### Computed bulk modulus, Young's modulus and electronic permittivity for a set of crystals that contain nitrogen

Each row of the table corresponds to one of 7 crystals that contain nitrogen and gives its bulk modulus, Young's modulus and electronic permittivity. The values were calculated with LDA using the unnamed code.

```
crystal    structure  bulk modulus (GPa)  Young's modulus (GPa)  electronic relative permittivity
ScAl2InN4       Pmmm               232.9                 381.93                             7.200
Al3BN4         P-43m               241.7                 376.07                             4.775
Sc3In2N5        R-3m               214.4                 315.53                             9.280
Sc3GaInN5        R3m               222.9                 301.03                             9.363
Y2ScInN4        R-3m               193.6                 287.00                             9.857
TiSi5N8          I-4               248.6                 265.51                             5.521
Y2ScGaN4        R-3m               200.1                 240.21                            10.421
```

The electronic permittivity ranges from 4.775 for Al3BN4 up to 10.421 for Y2ScGaN4. The bulk moduli and electronic permittivities in the table broadly move in opposite directions, so that a crystal with a higher bulk modulus usually has a lower electronic permittivity. Set against Sc3In2N5, Sc3GaInN5 breaks the pattern: with 222.9 GPa its bulk modulus is higher than the 214.4 GPa of Sc3In2N5, but with 9.363 its electronic permittivity is higher than the 9.280 of Sc3In2N5. Taken together, the 4 crystals in the table that contain indium reach a mean electronic permittivity of 8.925, while the others average 6.906.